**Bulk modulus and volume per atom of crystals that contain gold**

The table lists the bulk modulus and volume per atom of 15 crystals that contain gold, calculated with PBEsol in GPAW.

```
crystal       structure  bulk modulus (GPa)  volume per atom (Å³)
AuPd3        Cu3Au type                 196                15.248
AuPd3              Cmmm                 196                15.266
NiAu3        Cu3Au type                 183                15.644
Au3Pd        Cu3Au type                 179                16.587
BeAu              P2_13                 166                12.798
BeAu               R-3m                 152                13.373
AuPd2Bi         Heusler                 146                17.798
AuS         zinc blende                  89                21.870
SrAuGe3            I4mm                  76                21.349
Al2CuAuSe4          I-4                  71                22.653
Li2AuSn           F-43m                  66                16.781
InAuSn2          P4/mmm                  60                23.486
InAuTe2            P3m1                  49                32.731
Li3Au             Fm-3m                  37                15.295
LiAuI2              R3m                  25                32.428
```

Crystals with a larger volume per atom mostly have a lower bulk modulus. AuS runs against this: its volume per atom is larger than that of Li3Au (21.870 Å³ against 15.295 Å³), but its bulk modulus is higher (89 GPa against 37 GPa). The tendency also fails for AuPd3 (Cmmm) and BeAu (P2_13). Although the volume per atom of AuPd3 (Cmmm) is larger (15.266 Å³ against 12.798 Å³), its bulk modulus is higher (196 GPa against 166 GPa for BeAu (P2_13)). Mean bulk modulus: 179 GPa for the 4 crystals that contain palladium, 89 GPa for the rest.